Crystals that contain cadmium: Debye temperature, volume per atom, formation energy and shear modulus

So far, 8 crystals that contain cadmium have been calculated with MACE-MPA-0 in MACE, and their Debye temperature, volume per atom, formation energy and shear modulus are listed in the table.

| crystal | elastic Debye temperature (K) | volume per atom (Å³) | formation energy (eV/atom) | shear modulus (GPa) |
|---|---|---|---|---|
| MgIn4CdO8 (F-43m) | 396 | 13.8 | -1.8072 | 50.3 |
| ZnCd2O3 (C2/m) | 364 | 12.5 | -1.2118 | 47.9 |
| Zn5Cd2O7 (R3m) | 327 | 13.6 | -1.4109 | 31.2 |
| Zn3CdO4 (Cm) | 330 | 13.5 | -1.4380 | 31.2 |
| Cd3Ni2Pt2Sn3 (Pm) | 207 | 19.5 | -0.2483 | 28.4 |
| In2CdTe2Se2 (Ama2) | 156 | 34.1 | -0.4864 | 12.3 |
| MgCd (P4/mmm) | 177 | 21.7 | -0.0948 | 11.4 |
| TlCd3 (R-3m) | 69 | 25.5 | 0.0361 | 3.2 |

Ranked by Debye temperature, MgIn4CdO8 stands at the top with 396 K and TlCd3 at the bottom with 69 K. With some exceptions, the crystals whose shear modulus is higher also show a higher Debye temperature. Against this trend, In2CdTe2Se2 has a higher shear modulus than MgCd (12.3 GPa and 11.4 GPa), but its Debye temperature of 156 K is lower than the 177 K of MgCd.